# A look at electron affinity and minimum direct gap in sheets that contain indium

What follows are the calculated electron affinity and minimum direct gap of 9 sheets that contain indium. The method was r2SCAN+D3(BJ), and the program was the unnamed code.

| crystal | form | electron affinity (eV) | minimum direct gap (eV) |
|---|---|---|---|
| In2Bi2Sb2Te9 | single layer | 4.734 | 0.8 |
| In2Se3 | 2 layers | 4.407 | 1.3 |
| InGeTe3 | single layer | 4.229 | 1.3 |
| InS | 3 layers | 4.654 | 1.5 |
| In2SeS | 2 layers | 4.367 | 1.7 |
| InTe | parallel, Te over Te | 3.832 | 1.7 |
| Ga3InSe4 | 2 layers | 4.034 | 1.8 |
| InSbS | single layer | 3.392 | 2.2 |
| GaIn2Se3 | single layer | 3.997 | 2.3 |

In most cases, the crystals with the larger electron affinity show the smaller minimum direct gap. InS and InGeTe3 break the pattern. The electron affinity of InS, 4.654 eV, is larger than the 4.229 eV of InGeTe3. Even so, its minimum direct gap is larger: 1.5 eV against 1.3 eV. Of all the crystals here, GaIn2Se3 has the largest minimum direct gap, at 2.3 eV. In2Bi2Sb2Te9 has the smallest, at 0.8 eV.